### A table of maximum zone-centre phonon frequency without LO shift, Debye temperature and Young's modulus for crystals that contain gallium

The table below lists the maximum zone-centre phonon frequency without LO shift, Debye temperature and Young's modulus of 9 crystals that contain gallium, all calculated with GFN1-xTB in tblite 0.8.0.

| crystal | structure | max. phonon at Γ, no LO shift (cm⁻¹) | elastic Debye temperature (K) | Young's modulus (GPa) |
|---|---|---|---|---|
| ScGa3O6 | R3 | 591.0 | 429 | 118.9 |
| Al3GaIn2P6 | P3m1 | 396.5 | 358 | 83.0 |
| Ga2InP3 | P3m1 | 355.9 | 338 | 89.8 |
| AlGa6As5N2 | Cm | 492.8 | 313 | 84.2 |
| Al3Ga3As5N | Pmm2 | 381.2 | 303 | 74.5 |
| Ga4SbAs2P | Pm | 294.2 | 276 | 73.8 |
| AlGa3SbAs3 | Cm | 314.6 | 265 | 68.7 |
| GaIn4AsP4 | Imm2 | 356.4 | 258 | 65.5 |
| GaInAs2 | P3m1 | 253.7 | 201 | 46.6 |

The Debye temperature is highest for ScGa3O6, at 429 K, and lowest for GaInAs2, at 201 K. The Debye temperature and the Young's modulus tend to rise together: where the Debye temperature is higher, the Young's modulus is usually higher too. A case that runs against it is Al3GaIn2P6, whose Debye temperature of 358 K exceeds the 338 K of Ga2InP3, while its Young's modulus of 83.0 GPa is lower than the value for Ga2InP3, 89.8 GPa. Among the crystals, 6 contain arsenic. Their mean Debye temperature is 269 K, against 375 K for the others.